**Minimum direct gap and mean nearest-neighbour distance for a set of films that contain indium**

The table lists minimum direct gap and mean nearest-neighbour distance for 7 films that contain indium, calculated with rev-vdW-DF2 in CP2K.

```
crystal            crystal structure                    film  minimum direct gap (eV)  mean nearest-neighbour distance (Å)
YScInN3(010)                       –   7 Å, Y at the surface                    1.341                                2.290
Lu2YSc3In3N9(010)                  –  7 Å, Lu at the surface                    1.229                                2.280
YSc3Al2In3N9(010)                  –  7 Å, Al at the surface                    0.877                                2.184
YSc2In2N5(110)                  C2/m                   9.4 Å                    0.546                                2.156
YSc3Ga2In3N9(010)                  –  7 Å, Ga at the surface                    0.386                                2.224
InBSbN(11-20)                   P3m1                   7.2 Å                    0.336                                1.838
YIn2N3(010)                     Immm                   9.6 Å                    0.259                                2.342
```

The largest minimum direct gap belongs to YScInN3(010), at 1.341 eV, and the smallest minimum direct gap to YIn2N3(010), at 0.259 eV. No consistent trend links minimum direct gap and mean nearest-neighbour distance in these data.